## Calculated values of volume per atom, band gap and effective hole mass for crystals of space group C2

The table reports volume per atom, band gap and effective hole mass for 9 crystals of space group C2. These values were not measured but calculated, with PBEsol in VASP.

<table>
<tr><th>crystal</th><th>volume per atom (Å³)</th><th>band gap (eV)</th><th>hole mass (mₑ)</th></tr>
<tr><td>ZnSi2SnO7</td><td>11.36</td><td>3.027</td><td>1.9</td></tr>
<tr><td>NaLi2AgH8N4</td><td>9.60</td><td>2.183</td><td>1.8</td></tr>
<tr><td>AlGa3Ag4Te4Se4</td><td>26.96</td><td>0.398</td><td>0.1</td></tr>
<tr><td>InAlN2</td><td>12.29</td><td>0.975</td><td>0.3</td></tr>
<tr><td>Cd2Si2AsP3</td><td>21.62</td><td>1.167</td><td>0.2</td></tr>
<tr><td>BaLaBiCl8</td><td>25.69</td><td>3.134</td><td>1.7</td></tr>
<tr><td>Ge2Se3S</td><td>26.01</td><td>1.446</td><td>0.4</td></tr>
<tr><td>Si5SnC6</td><td>11.14</td><td>1.300</td><td>0.5</td></tr>
<tr><td>GeSn3Se8</td><td>29.55</td><td>1.099</td><td>0.4</td></tr>
</table>

In most cases, the effective hole mass is larger where the band gap is larger. An exception to this tendency is provided by Cd2Si2AsP3 and InAlN2: Cd2Si2AsP3 has the larger band gap of the two (1.167 eV against 0.975 eV), yet its effective hole mass (0.2 mₑ) is smaller than that of InAlN2 (0.3 mₑ).